Mean nearest-neighbour distance and minimum direct gap for a set of films with (100) faces that contain tellurium

In this example we computed the mean nearest-neighbour distance and minimum direct gap of 14 films with (100) faces that contain tellurium. Every calculation used PBEsol and was run in the unnamed plane-wave code.

```
crystal             crystal structure    film  mean nearest-neighbour distance (Å)  minimum direct gap (eV)
La2SbTe3(100)                  P4/nmm   8.8 Å                               3.0875                      0.3
Sr5TeSe4(100)                    I4/m  14.9 Å                               3.0374                      2.0
KAgTe(100)                     P4/nmm  11.8 Å                               2.9639                      0.8
MgZnHgTe3(100)                   Imm2   6.7 Å                               2.6853                      1.3
MgZn2Hg2Te5(100)                I-4m2   4.5 Å                               2.6403                      1.5
ZnCd2Te3(100)                    Imm2   4.5 Å                               2.6267                      2.1
Mg2Cd2HgTeSe4(100)                 C2   4.8 Å                               2.5275                      1.3
In2CuAgTe2Se2(100)                 C2  15.2 Å                               2.5216                      0.8
Zn4CdTeSe4(100)                  Imm2   8.2 Å                               2.4385                      1.5
Zn5TeSe4(100)                   I-4m2   6.1 Å                               2.4189                      1.6
Zn4TeSe2S(100)                  I-42m   8.5 Å                               2.3333                      0.6
Ag2GeTeS2(100)                   Imm2   4.1 Å                               2.3069                      1.1
Cu2GeTeS2(100)                   Imm2   3.9 Å                               2.2470                      0.3
TeO2(100)                    P4_12_12   9.7 Å                               1.8898                      2.8
```

Of all the crystals, La2SbTe3(100) had the largest mean nearest-neighbour distance (3.0875 Å), while TeO2(100) had the smallest (1.8898 Å). We also compared the minimum direct gap with the mean nearest-neighbour distance, but in this table the two showed no clear relation.